## Density of states near the Fermi level and Fermi velocity of crystals of space group P4/mmm

This table brings together 6 crystals of space group P4/mmm and their density of states near the Fermi level and Fermi velocity. The numbers come from AM05 calculations run in Quantum ESPRESSO. The crystal structures had been relaxed beforehand with r2SCAN.

```json
[
  {"crystal": "TiTaCN", "DOS within 0.2 eV of the Fermi level (states/eV per atom)": 0.37, "mean Fermi velocity (×10⁵ m/s)": 7.622},
  {"crystal": "Zn2CuAg", "DOS within 0.2 eV of the Fermi level (states/eV per atom)": 0.25, "mean Fermi velocity (×10⁵ m/s)": 12.013},
  {"crystal": "Zn2CuPd", "DOS within 0.2 eV of the Fermi level (states/eV per atom)": 0.32, "mean Fermi velocity (×10⁵ m/s)": 8.615},
  {"crystal": "TiNbCN", "DOS within 0.2 eV of the Fermi level (states/eV per atom)": 0.38, "mean Fermi velocity (×10⁵ m/s)": 7.180},
  {"crystal": "MgZn2Cu", "DOS within 0.2 eV of the Fermi level (states/eV per atom)": 0.23, "mean Fermi velocity (×10⁵ m/s)": 11.727},
  {"crystal": "TiVCN", "DOS within 0.2 eV of the Fermi level (states/eV per atom)": 0.51, "mean Fermi velocity (×10⁵ m/s)": 4.890}
]
```

On the whole, crystals with a higher Fermi velocity have a lower density of states near the Fermi level, though not every pair follows this. Not all crystals follow this pattern. The Fermi velocity is higher for Zn2CuAg (12.013 ×10⁵ m/s) than for MgZn2Cu (11.727 ×10⁵ m/s), whereas the density of states near the Fermi level of Zn2CuAg (0.25 states/eV per atom) is higher than that of MgZn2Cu (0.23 states/eV per atom). No crystal here goes above the Fermi velocity of Zn2CuAg, which is 12.013 ×10⁵ m/s, or below that of TiVCN, which is 4.890 ×10⁵ m/s. TiVCN 4.890 ×10⁵ m/s, TiNbCN 7.180 ×10⁵ m/s, TiTaCN 7.622 ×10⁵ m/s: along this series, where one element moves down its group, the Fermi velocity rises at every step.